Calculated gap between filled and empty levels and substitution energy for a set of selenium-doped crystals

For 12 selenium-doped crystals, the gap between filled and empty levels and substitution energy were computed with HSE06 in the unnamed plane-wave code. The table shows them.

| crystal | crystal structure | defect | gap between filled and empty levels (eV) | substitution energy (eV) |
|---|---|---|---|---|
| Ga4SnSb2Te | I-42m | Se-doped, cell of 32 atoms | 0.6 | -0.191 |
| Y2C3N6 | C2/m | Se-doped, cell of 33 atoms | 1.8 | 3.845 |
| BaBiO3 | R-3 | Se-doped, cell of 30 atoms | 1.1 | 2.633 |
| Ta2O5 | Cmmm | Se-doped, cell of 42 atoms | 2.5 | 4.823 |
| Cu2ZnSnS4 | I-42m | Se-doped, cell of 32 atoms | 1.3 | 3.873 |
| Sc2O3 | C2/m | Se-doped, cell of 45 atoms | 3.9 | 5.633 |
| ZnCN2 | I-42d | Se-doped, cell of 32 atoms | 2.1 | 2.449 |
| ZnS | R3m | Se-doped, cell of 30 atoms | 2.3 | 4.052 |
| CaMoO4 | I4_1/a | Se-doped, cell of 24 atoms | 3.2 | 4.297 |
| GeO2 | Pbcn | Se-doped, cell of 24 atoms | 3.3 | 5.289 |
| ZrSiO4 | I4_1/amd | Se-doped, cell of 48 atoms | 4.5 | 6.890 |
| CdSiP2 | I-42d | Se-doped, cell of 40 atoms | 1.9 | 2.364 |

Of the crystals in the table, Se-doped ZrSiO4 has the highest substitution energy, 6.890 eV, and Se-doped Ga4SnSb2Te the lowest substitution energy, -0.191 eV. Crystals with a higher substitution energy mostly have a larger gap between filled and empty levels as well, though not without exceptions.

An exception is Se-doped Cu2ZnSnS4: its substitution energy is higher than that of Se-doped ZnCN2 (3.873 eV against 2.449 eV), yet its gap between filled and empty levels is smaller (1.3 eV against 2.1 eV). Likewise, the substitution energy of Se-doped BaBiO3 is higher than that of Se-doped CdSiP2 (2.633 eV and 2.364 eV), yet its gap between filled and empty levels is smaller, with 1.1 eV for Se-doped BaBiO3 and 1.9 eV for Se-doped CdSiP2. Split the table by whether the crystals contain oxygen: the 6 that do average 4.928 eV in substitution energy, the others 2.732 eV. The energies given are for neutral defects, and the atoms added or removed are exchanged with the pure elements.